Below are 14 films that contain aluminium with their surface energy and mean nearest-neighbour distance. All values come from EAM calculations run in LAMMPS.

| crystal | crystal structure | film | surface energy (J/m²) | mean nearest-neighbour distance (Å) |
|---|---|---|---|---|
| TiAl4Cu(010) | Amm2 | 5.9 Å | 1.12 | 2.745 |
| Al4Ni3(001) | C2/m | 9.1 Å | 1.64 | 2.391 |
| Al2CoNi(001) | P2_1 | 13.7 Å | 2.63 | 2.388 |
| AlCo(110) | CsCl type | 7.9 Å | 2.84 | 2.402 |
| AlNi(10-10) | R-3m | 6.2 Å | 1.71 | 2.435 |
| Al4Cu(010) | Immm | 7.7 Å | 1.09 | 2.605 |
| AlAg(11-20) | R-3m | 10.2 Å | 1.13 | 2.788 |
| AlCuAg(11-20) | P3m1 | 5.6 Å | 1.28 | 2.590 |
| ZrAl2(10-10) | P6_3/mmc | 4.6 Å | 1.18 | 2.771 |
| Al3Ni(11-20) | R-3m | 5.7 Å | 1.31 | 2.543 |
| Al5Ni2(11-20) | R-3m | 7.0 Å | 1.35 | 2.511 |
| Al3Ni2(10-11) | R-3m | 4.7 Å | 1.65 | 2.472 |
| Al2Cu(100) | C2/m | 11.9 Å | 1.38 | 2.619 |
| AlCu(100) | C2/m | 3.8 Å | 1.39 | 2.532 |

Sorting by surface energy roughly reverses the order by mean nearest-neighbour distance: a higher surface energy mostly goes with a smaller mean nearest-neighbour distance. The tendency does not hold for ZrAl2(10-10) and Al4Cu(010). With a surface energy of 1.18 J/m² against 1.09 J/m², ZrAl2(10-10) still has a mean nearest-neighbour distance of 2.771 Å, which is larger than the 2.605 Å of Al4Cu(010). AlAg(11-20) has the largest mean nearest-neighbour distance, at 2.788 Å. Al2CoNi(001) has the smallest, at 2.388 Å.